Density and effective electron mass of crystals that contain boron: calculated values

For 9 crystals that contain boron, I calculated the density and effective electron mass with PBE+D3(BJ) in SIESTA 5.4.2. The results are in the table below.

```
crystal        structure  density (g/cm³)  electron mass (mₑ)
Zn3GaBN4              Cc            5.005               0.231
Zn6AlGa2BN8           P1            4.767               0.223
InBSbP               R3m            5.261               0.327
GaBP2              P-4m2            3.767               0.254
B3P2N               Imm2            3.135               0.395
BP           zinc blende            2.963               0.317
BPO4                 I-4            2.889               1.408
NaBF4               Cmcm            2.549               0.623
B3PN2               Imm2            3.296               0.310
```

There is a general tendency for the density to be lower where the effective electron mass is larger. An exception can be seen in InBSbP, whose effective electron mass (0.327 mₑ) is larger than that of GaBP2 (0.254 mₑ), while its density (5.261 g/cm³) is higher than that of GaBP2 (3.767 g/cm³). In the table, BPO4 has the largest effective electron mass and Zn6AlGa2BN8 the smallest effective electron mass, with values of 1.408 mₑ and 0.223 mₑ respectively.